So what we're looking at is net spin moment per atom, volume per atom and formation energy for 11 crystals of space group Im-3m, all calculated with PBE in VASP.

| crystal | net moment per atom (μB) | volume per atom (Å³) | formation energy (eV/atom) |
|---|---|---|---|
| Zr4Fe6CoSi6 | 0.289 | 13.8 | -0.662 |
| Y4CrGa12 | 0.125 | 19.0 | -0.504 |
| Y4VGa12 | 0.000 | 19.1 | -0.520 |
| Y3Al2Ni6 | 0.000 | 16.1 | -0.562 |
| MnAl3Ni4 | 0.491 | 12.1 | -0.522 |
| Ti4Co7Ge6 | 0.000 | 13.2 | -0.506 |
| Lu4Ga12Ni | 0.000 | 18.1 | -0.509 |
| Y4Co6OsSn6 | 0.000 | 18.6 | -0.321 |
| Lu4Ga6In6Fe | 0.085 | 20.9 | -0.333 |
| Au7Mo | 0.470 | 18.1 | 0.266 |
| Y4FePb12 | 0.150 | 28.8 | -0.138 |

Take the 5 crystals that contain yttrium. Their mean net spin moment per atom is 0.055 μB. For the remaining crystals it's 0.223 μB. If you try to match volume per atom against net spin moment per atom, nothing systematic comes out here.